Crystals that contain zirconium: calculated elastic constant C33, minimum optical phonon frequency, bulk modulus and maximum zone-centre phonon frequency without LO shift

The table lists elastic constant C33, minimum optical phonon frequency, bulk modulus and maximum zone-centre phonon frequency without LO shift for 18 crystals that contain zirconium, all calculated at the MACE-MPA-0 level with MACE.

\begin{tabular}{lrrrrr}
\hline
crystal & structure & C33 (GPa) & min. optical phonon at Γ (cm⁻¹) & bulk modulus (GPa) & max. phonon at Γ, no LO shift (cm⁻¹) \\
\hline
Zr3Hf2Se10 & R-3m & 109.81 & 28.7 & 84.1 & 224.7 \\
ZrWSiC & R3m & 152.36 & 90.4 & 128.1 & 421.4 \\
Zr5Mn5Si6 & P31m & 159.08 & 54.7 & 101.1 & 337.2 \\
Zr3Al3Cu2Pd & P-62m & 164.08 & 101.6 & 111.8 & 296.8 \\
ZrMnB2O6 & R-3 & 169.38 & 135.5 & 139.1 & 1145.8 \\
ZrAlSiC & P4/mmm & 175.27 & -277.4 & 112.7 & 439.1 \\
Ba3ZrPb2O9 & P4/mmm & 215.05 & 48.3 & 112.9 & 638.3 \\
Zr2HfSi3C6 & P31m & 236.29 & 85.8 & 161.7 & 679.3 \\
Sr2ZrPbO6 & P4/m & 267.87 & -51.1 & 125.5 & 658.7 \\
Ba2ZrRuO6 & P4/mmm & 282.72 & 82.5 & 158.3 & 656.8 \\
Zr2RuC & P6\_3/mmc & 282.83 & 42.0 & 147.7 & 484.4 \\
ZrTaSiC & P4/mmm & 313.91 & -120.9 & 171.2 & 406.7 \\
ZrHfTaO6 & P3m1 & 326.64 & 71.8 & 265.9 & 548.6 \\
ZrHf4PC4 & R3m & 373.51 & 70.8 & 235.0 & 651.9 \\
ZrHf3Nb2N6 & P-3m1 & 387.26 & 62.7 & 276.3 & 492.1 \\
ZrHf2WN4 & P3m1 & 398.58 & 70.0 & 247.1 & 557.4 \\
Zr4HfCN4 & R3m & 428.81 & 80.0 & 260.0 & 528.1 \\
ZrHf2C2N & P-3m1 & 472.46 & 91.1 & 263.9 & 578.8 \\
\hline
\end{tabular}

The elastic constant C33 mostly follows the bulk modulus: the higher the one, the higher the other, with some exceptions. Not every pair fits. ZrWSiC has 128.1 GPa for the bulk modulus and ZrAlSiC has 112.7 GPa, but the elastic constant C33 of ZrWSiC (152.36 GPa) is lower than that of ZrAlSiC (175.27 GPa). At 472.46 GPa, the elastic constant C33 of ZrHf2C2N is the highest in the set, while Zr3Hf2Se10 sits at the bottom with 109.81 GPa. ZrHfTaO6 and ZrHf2C2N have nearly the same bulk modulus (265.9 GPa and 263.9 GPa) but clearly different elastic constants C33: 326.64 GPa and 472.46 GPa. For the phonon table: imaginary frequencies are given as negative numbers. If one is present, this form of the structure is not stable.